This table holds calculated maximum atomic spin moments for 16 crystals that contain oxygen. The method was r2SCAN, run in VASP. The structures were relaxed beforehand with PBE+U. Mean atomic mass comes from the chemical formula alone. No calculation was needed for it.

```
crystal               max. spin moment of an atom (μB)  mean atomic mass (u)
Ba3MnCrO6 (R-3c)                                   4.1                  55.9
LiV4Bi5O18 (Cm)                                    0.0                  55.1
LaVBiO6 (P-31c)                                    0.3                  55.0
Mg2Ta2MnO8 (C2/c)                                  4.5                  45.6
CsCrSe2O6 (P6_3mc)                                 2.9                  43.9
ZnCoSnO4 (Imma)                                    2.7                  43.9
Y2V3Ag2O10 (I4/mmm)                                1.0                  41.6
ZrMnO3 (R3c)                                       4.5                  38.8
FeAgBO3 (P-1)                                      3.6                  37.1
NaMnRuO4 (P4_322)                                  4.5                  34.7
Ti2Mn6AgO13 (R-3)                                  3.9                  33.7
Ti2V6AgO13 (P1)                                    2.3                  32.6
LiNbNiO4 (P4_322)                                  1.7                  31.8
Ca2Fe2GeO7 (P-42_1m)                               4.0                  31.4
Mg3Cr8CoO16 (Cm)                                   2.9                  28.7
CrP2O7 (P2_1)                                      2.1                  22.6
```

With 55.9 u and 55.1 u, Ba3MnCrO6 and LiV4Bi5O18 are nearly level in mean atomic mass. In maximum atomic spin moment they differ clearly: 4.1 μB against 0.0 μB. Do not look for a pattern between mean atomic mass and maximum atomic spin moment here. The table shows none.